Computed c-axis thermal expansion coefficient at 300 K, Young's modulus, mean nearest-neighbour distance and maximum zone-centre phonon frequency without LO shift of crystals of space group R-3m

Here we list c-axis thermal expansion coefficient at 300 K, Young's modulus, mean nearest-neighbour distance and maximum zone-centre phonon frequency without LO shift for 10 crystals of space group R-3m. The calculations used PET-OMAD-S and were run in UPET 0.3.1.

| crystal | c-axis thermal expansion coefficient at 300 K (×10⁻⁶/K) | Young's modulus (GPa) | mean nearest-neighbour distance (Å) | max. phonon at Γ, no LO shift (cm⁻¹) |
|---|---|---|---|---|
| Al4C3 | 5.9 | 260.1 | 1.97 | 845 |
| ScAlIn2N4 | 9.7 | 275.5 | 2.20 | 635 |
| HfTaC2 | 3.5 | 422.2 | 2.24 | 697 |
| ZrHfN2 | 1.0 | 360.2 | 2.25 | 559 |
| Y2ScAlN4 | 9.0 | 269.2 | 2.26 | 653 |
| KLaO2 | 9.2 | 169.1 | 2.56 | 400 |
| Ir | 7.1 | 525.7 | 2.70 | 183 |
| Li3Al2 | 30.8 | 74.4 | 2.71 | 381 |
| K4CdP2 | 27.3 | 20.2 | 2.89 | 345 |
| SnPbTe2 | 99.8 | 55.7 | 3.16 | 109 |

- The c-axis thermal expansion coefficient at 300 K is largest for SnPbTe2 and smallest for ZrHfN2. The values are 99.8 ×10⁻⁶/K and 1.0 ×10⁻⁶/K.
- The table shows a trend. Where the Young's modulus is higher, the c-axis thermal expansion coefficient at 300 K is mostly smaller.
- ScAlIn2N4 is an exception. Its Young's modulus is higher than that of Al4C3 (275.5 GPa against 260.1 GPa). Yet its c-axis thermal expansion coefficient at 300 K is larger: 9.7 ×10⁻⁶/K against 5.9 ×10⁻⁶/K.
- Ir and ZrHfN2 are another exception. Ir has the higher Young's modulus (525.7 GPa against 360.2 GPa), but its c-axis thermal expansion coefficient at 300 K is larger: 7.1 ×10⁻⁶/K against 1.0 ×10⁻⁶/K.